# A table of Poisson's ratio, density, elastic constant C13 and formation energy for crystals that contain oxygen

The table below collects the Poisson's ratio, density, elastic constant C13 and formation energy for 9 crystals that contain oxygen, computed with MACE-MPA-0 in MACE 0.3.16.

| crystal | Poisson's ratio | density (g/cm³) | C13 (GPa) | formation energy (eV/atom) |
|---|---|---|---|---|
| ScAlO3 (R3c) | 0.260 | 3.98 | 92 | -3.3896 |
| Zr2Hf2GeO10 (R-3m) | 0.330 | 7.92 | 198 | -3.0773 |
| YAlGaInO6 (R3) | 0.274 | 5.92 | 74 | -2.5910 |
| Mg2NbGeO6 (R3) | 0.288 | 4.75 | 83 | -2.4441 |
| CaNbAsO6 (P312) | 0.302 | 4.31 | 50 | -2.3761 |
| TiBiO3 (R3m) | 0.308 | 7.72 | 74 | -2.1696 |
| LaLuCu2Te2O2 (P4mm) | 0.395 | 7.71 | 50 | -1.9012 |
| PbAs2O6 (P-31m) | 0.284 | 6.27 | 48 | -1.4452 |
| BaAu2SnO4 (P-3m1) | 0.357 | 7.57 | 49 | -1.1154 |

Nothing in the table has a Poisson's ratio above that of LaLuCu2Te2O2, 0.395, or below that of ScAlO3, 0.260. As a rough rule in this table, a higher density goes along with a higher Poisson's ratio, with some exceptions. Take Zr2Hf2GeO10 and LaLuCu2Te2O2, though. The density of Zr2Hf2GeO10 is higher, 7.92 g/cm³ to 7.71 g/cm³, but its Poisson's ratio, at 0.330, is lower than the 0.395 of LaLuCu2Te2O2. A pair worth pointing out is TiBiO3 and LaLuCu2Te2O2, whose density is nearly equal at 7.72 g/cm³ and 7.71 g/cm³ while their Poisson's ratio clearly isn't, at 0.308 and 0.395. These are calculations, so they do not show whether every crystal here can be made. A few exist only on paper.